# Computed density and volume per atom for crystals that contain gallium

For 7 crystals that contain gallium we calculated the density and volume per atom with LDA, using SIESTA. The results are collected in the table below. It should be borne in mind that the mean atomic mass is determined by the formula and not by the calculations.

| crystal | density (g/cm³) | volume per atom (Å³) | mean atomic mass (u) |
|---|---|---|---|
| GaIn3SbAs3 (Pmm2) | 5.6 | 27.977 | 95.1 |
| Ga2HgSe2 (R-3m) | 6.5 | 25.316 | 99.6 |
| LiGa2Pd (Heusler) | 7.6 | 13.719 | 63.2 |
| ZnGa2Se4 (I-4) | 5.4 | 22.814 | 74.4 |
| Al3GaIn2As6 (Cm) | 4.8 | 24.070 | 69.2 |
| Ga2InSb3 (P3m1) | 5.7 | 30.099 | 103.3 |
| Ga2SbN (Cm) | 6.2 | 18.337 | 68.8 |

- Ga2InSb3 shows the largest volume per atom (30.099 Å³) and LiGa2Pd the smallest (13.719 Å³).
- Broadly speaking, the mean atomic mass follows the volume per atom: where one is larger, the other is usually higher.
- GaIn3SbAs3 and Ga2HgSe2 depart from this pattern: with 27.977 Å³ against 25.316 Å³, GaIn3SbAs3 has the larger volume per atom, yet its mean atomic mass of 95.1 u is lower than the 99.6 u found for Ga2HgSe2.

Calculations with LDA typically underestimate volumes by a small amount and therefore overestimate densities slightly.